Effective electron mass, bulk modulus and shear modulus of crystals that contain selenium

Listed here are 12 crystals that contain selenium with their effective electron mass, bulk modulus and shear modulus, calculated at the PBEsol+D3(BJ) level using SIESTA.

| crystal | structure | electron mass (mₑ) | bulk modulus (GPa) | shear modulus (GPa) |
|---|---|---|---|---|
| Zn4TeSeS2 | P-42m | 0.14 | 70.6 | 27.14 |
| MgCd3Se2S2 | R3m | 0.12 | 60.1 | 14.67 |
| Zn4Te2SeS | P-42m | 0.11 | 58.1 | 22.93 |
| MgZnSe2 | P6_3mc | 0.13 | 57.3 | 16.56 |
| Cd4HgSe5 | I-4m2 | 0.03 | 57.0 | 13.33 |
| MgCd4Se5 | I-4m2 | 0.09 | 55.5 | 13.98 |
| Zn4Te3Se | P-43m | 0.09 | 55.2 | 22.44 |
| MgZnSe2 | P3m1 | 0.14 | 55.1 | 17.24 |
| Ca4Te3Se | Pm-3m | 0.30 | 49.0 | 30.75 |
| GaInSe2 | R3m | 0.06 | 36.5 | 20.99 |
| In2SeS | R3m | 0.08 | 35.8 | 18.19 |
| Cs4SeS4 | P-43m | 2.80 | 20.3 | 8.42 |

No clear trend links the shear moduli in the table to the effective electron masses. The effective electron mass is largest for Cs4SeS4 and smallest for Cd4HgSe5, with values of 2.80 mₑ and 0.03 mₑ.